## Substitution energy and maximum gap near the Fermi level in point defects in crystals that contain cadmium

For 9 point defects in crystals that contain cadmium I computed the substitution energy and maximum gap near the Fermi level using r2SCAN as implemented in VASP. The values are collected below.

```
crystal      crystal structure                      defect  substitution energy (eV)  max. gap near the Fermi level (eV)
Cd5HgS6                     Pm  In-doped, cell of 24 atoms                      0.72                               0.987
Na2CdSiO4               C222_1  Ge-doped, cell of 32 atoms                      3.65                               2.891
CdGeAs2                  I-42d   B-doped, cell of 32 atoms                      1.28                               0.251
Mg3Zn2CdO6                P31m  Cu-doped, cell of 36 atoms                      2.72                               0.733
Cd4Te2SeS                  R3m  Al-doped, cell of 32 atoms                      0.63                               0.385
CdSnO3                    Pnma  Ge-doped, cell of 40 atoms                      0.55                               1.577
ZnCdTe2                     Cm  Sb-doped, cell of 32 atoms                      2.52                               0.613
MgZnCdO3                P2_1/m  Cu-doped, cell of 24 atoms                      1.27                               1.034
Zn4Cd2Te3S3                 Cm   I-doped, cell of 36 atoms                      0.99                               1.003
```

In this set the maximum gap near the Fermi level is smallest for B-doped CdGeAs2 (0.251 eV) and largest for Ge-doped Na2CdSiO4 (2.891 eV). The maximum gap near the Fermi level and the substitution energy appear unrelated here. For the 4 entries that contain oxygen, the mean maximum gap near the Fermi level comes to 1.559 eV, compared with 0.648 eV for all others.

The defects are neutral, and their energies are for atoms exchanged with the pure elements.